Computed Debye temperature, elastic constant C13 and elastic constant C11 for crystals that contain nitrogen

The table below lists the Debye temperature, elastic constant C13 and elastic constant C11 of 12 crystals that contain nitrogen, as calculated with PET-OMAD-S+D3(BJ) in UPET.

| crystal | structure | elastic Debye temperature (K) | C13 (GPa) | C11 (GPa) |
|---|---|---|---|---|
| ScAl2GaN4 | P-42m | 630.17 | 152.79 | 245 |
| YAl4N5 | I4/m | 896.59 | 121.57 | 484 |
| Hf3Ge3N8 | R-3m | 549.03 | 120.39 | 406 |
| ZnSiN2 | R-3m | 721.25 | 113.06 | 545 |
| YScGa2N4 | R-3m | 530.97 | 104.47 | 372 |
| YGaIn4N6 | P-3m1 | 476.82 | 103.74 | 299 |
| Y2ScGaN4 | R3m | 556.87 | 99.89 | 331 |
| Y2Al3In3N8 | R-3m | 598.55 | 98.08 | 345 |
| InN | wurtzite | 354.30 | 95.97 | 209 |
| Hf3Ge3N8 | P-6 | 303.66 | 83.81 | 162 |
| YSc2N3 | I4/mmm | 786.83 | 77.98 | 396 |
| Hf3Si3N8 | P-6 | 363.34 | 73.64 | 173 |

A higher elastic constant C11 was usually found in the crystals whose Debye temperature was higher. This tendency did not hold for ScAl2GaN4 and YScGa2N4. Although ScAl2GaN4 had the higher Debye temperature (630.17 K against 530.97 K), its elastic constant C11 of 245 GPa was lower than the 372 GPa of YScGa2N4. The tendency was likewise broken by Y2Al3In3N8 relative to Hf3Ge3N8 (R-3m). With 598.55 K, the Debye temperature of Y2Al3In3N8 was higher than the 549.03 K of Hf3Ge3N8 (R-3m), whereas the elastic constant C11 of Y2Al3In3N8 was lower, at 345 GPa compared with 406 GPa. The highest Debye temperature in the table was that of YAl4N5 (896.59 K), and the lowest was that of Hf3Ge3N8 (P-6) (303.66 K). The 3 crystals that contain hafnium had a mean Debye temperature of 405.34 K, compared with 616.93 K for the others.